For 10 single layers, the band gap, ionisation energy and mean nearest-neighbour distance were computed at the optB88-vdW level in SIESTA and are listed here.

| crystal | band gap (eV) | ionisation energy (eV) | mean nearest-neighbour distance (Å) |
|---|---|---|---|
| CaCl2 | 5.741 | 8.3 | 2.75 |
| ZrHfO4 | 4.351 | 7.9 | 2.11 |
| SnO2 | 2.407 | 8.5 | 2.14 |
| GaSe | 1.745 | 6.0 | 2.50 |
| MoO3 | 1.490 | 8.5 | 1.79 |
| SnS2 | 1.372 | 7.0 | 2.63 |
| Tl2O | 1.117 | 4.8 | 2.59 |
| SnSe2 | 0.731 | 6.3 | 2.78 |
| Zr2HfSe6 | 0.650 | 6.0 | 2.70 |
| ZrSe2 | 0.572 | 5.9 | 2.71 |

As a tendency, a higher ionisation energy went with a larger band gap in this table. The trend did not hold for MoO3 and ZrHfO4: MoO3 had the higher ionisation energy (8.5 eV, against 7.9 eV for ZrHfO4), but its band gap, 1.490 eV, was smaller than that of ZrHfO4, 4.351 eV. We saw the same kind of deviation for SnS2 and GaSe. Here SnS2 showed the higher ionisation energy (7.0 eV, compared with 6.0 eV for GaSe), but the band gap computed for SnS2, 1.372 eV, was smaller than the 1.745 eV computed for GaSe. The largest band gap in the table was found for CaCl2, at 5.741 eV. The smallest band gap was that of ZrSe2, at 0.572 eV. We split the table into the 4 crystals that contain selenium and the rest. Their mean band gaps were 0.924 eV and 2.746 eV.